Calculated distance to the site's neighbours and maximum atomic spin moment of point defects in crystals that contain aluminium

Below are 11 point defects in crystals that contain aluminium. For each, distance to the site's neighbours and maximum atomic spin moment were calculated with PBEsol, using Quantum ESPRESSO.

| crystal | crystal structure | defect | mean distance to neighbours (Å) | max. spin moment of an atom (μB) |
|---|---|---|---|---|
| MnAl2Ni3 | P4/mmm | Fe-doped, cell of 24 atoms | 2.477 | 3.342 |
| TiVAl2O6 | R-3 | Hf-doped, cell of 40 atoms | 2.067 | 1.815 |
| MnAlGe | P4/nmm | 25% Si | 2.568 | 1.627 |
| AlCoCu | half-Heusler | Pd-doped, cell of 24 atoms | 2.468 | 0.963 |
| Mn2AlB2 | Cmmm | Cu-doped, cell of 25 atoms | 2.198 | 0.504 |
| ScAlGa2N4 | P-42m | 25% C | 2.032 | 0.422 |
| Al5GaN6 | R3 | 16.7% C | 1.972 | 0.357 |
| ScAl2InN4 | I-4 | 25% Cd, −1% biaxial strain in the (001) plane | 2.195 | 0.157 |
| AlF3 | ReO3 type | 25% Zn | 1.943 | 0.146 |
| ScAl2GaN4 | P3m1 | Si-doped, cell of 32 atoms | 1.799 | 0.074 |
| LaAl2Ru2B | P4/mmm | Mn-doped, cell of 24 atoms | 2.016 | 0.028 |

MnAlGe with 25% Si has the largest distance to the site's neighbours in the table, 2.568 Å. The smallest distance to the site's neighbours belongs to Si-doped ScAl2GaN4, with 1.799 Å. Where the maximum atomic spin moment is larger, the distance to the site's neighbours is mostly larger too.

Hf-doped TiVAl2O6 and Pd-doped AlCoCu break the trend. The maximum atomic spin moment is larger for Hf-doped TiVAl2O6 (1.815 μB) than for Pd-doped AlCoCu (0.963 μB). The distance to the site's neighbours is smaller for Hf-doped TiVAl2O6 (2.067 Å) than for Pd-doped AlCoCu (2.468 Å). A further exception follows. ScAlGa2N4 with 25% C has a larger maximum atomic spin moment than ScAl2InN4 with 25% Cd (0.422 μB against 0.157 μB). Its distance to the site's neighbours is smaller (2.032 Å against 2.195 Å). The crystals that contain manganese number 3. Their distance to the site's neighbours is 2.414 Å on average, against 2.062 Å for the others.